**Band gap, lattice parameter a and lattice parameter b across a set of crystals of space group I222**

I ran PBE calculations in VASP for 10 crystals of space group I222, and the table gives the resulting band gap, lattice parameter a and lattice parameter b.

| crystal | band gap (eV) | a (Å) | b (Å) |
|---|---|---|---|
| Mg14SiGeN12 | 1.50 | 5.5059 | 10.366 |
| K3Nb2Ag6PS12 | 1.04 | 6.6660 | 9.016 |
| K3NbAg6P2S12 | 1.16 | 6.6551 | 8.747 |
| GaInTe2 | 0.00 | 7.0057 | 8.395 |
| Cs4VInP4 | 0.23 | 6.3111 | 7.964 |
| GaTlSe2 | 0.29 | 6.7997 | 7.914 |
| K4MnZnTe4 | 1.46 | 6.9726 | 7.450 |
| Na4TaSbAs4 | 1.27 | 6.7804 | 7.141 |
| Na4NbSbAs4 | 1.22 | 6.7591 | 7.133 |
| Ba4MgZnAs4 | 0.71 | 6.6766 | 7.067 |

Of all the crystals in the table, Mg14SiGeN12 came out with the largest band gap, 1.50 eV, while GaInTe2 came out with the smallest band gap, 0.00 eV. Plotting the lattice parameter a against the band gap for these crystals gave no clear pattern.

With PBE, calculated band gaps tend to come out smaller than the measured values.